Listed: substitution energy, change in volume per atom and distance to the site's neighbours of 9 vanadium-doped crystals. All values were calculated with PBE in Quantum ESPRESSO.

```
crystal    crystal structure                                                               defect  substitution energy (eV)  change in volume (%)  mean distance to neighbours (Å)
MgTiO3                   R-3                                            V-doped, cell of 40 atoms                     2.476                -0.363                             1.85
ScN                rock salt                                            V-doped, cell of 32 atoms                     2.072                -1.891                             2.16
HfTiH4                  R-3m                                            V-doped, cell of 24 atoms                     1.157                -1.497                             1.90
WMoO6                 P4/nmm                                            V-doped, cell of 32 atoms                     0.908                -0.253                             1.84
TiTaSi2C4               P3m1                                            V-doped, cell of 32 atoms                     0.656                -0.983                             1.95
MoSi2                   Fmmm  V-doped, +0.75% biaxial strain in the (110) plane, cell of 27 atoms                     0.273                -0.308                             2.61
Ta                       bcc                                            V-doped, cell of 32 atoms                     0.218                -0.748                             2.82
Nb                       bcc                                            V-doped, cell of 32 atoms                     0.208                -0.744                             2.82
WSi2                  I4/mmm   V-doped, −2.4% biaxial strain in the (001) plane, cell of 27 atoms                    -0.569                -0.152                             2.57
```

Crystals with a higher substitution energy mostly have a smaller distance to the site's neighbours. An exception is V-doped ScN: its substitution energy is higher than that of V-doped WMoO6 (2.072 eV against 0.908 eV), yet its distance to the site's neighbours is larger (2.16 Å against 1.84 Å). The highest substitution energy in the table is found for V-doped MgTiO3 (2.476 eV), the lowest for V-doped WSi2 (-0.569 eV). All defects were taken as neutral. Their energies refer to atoms exchanged with the pure elements.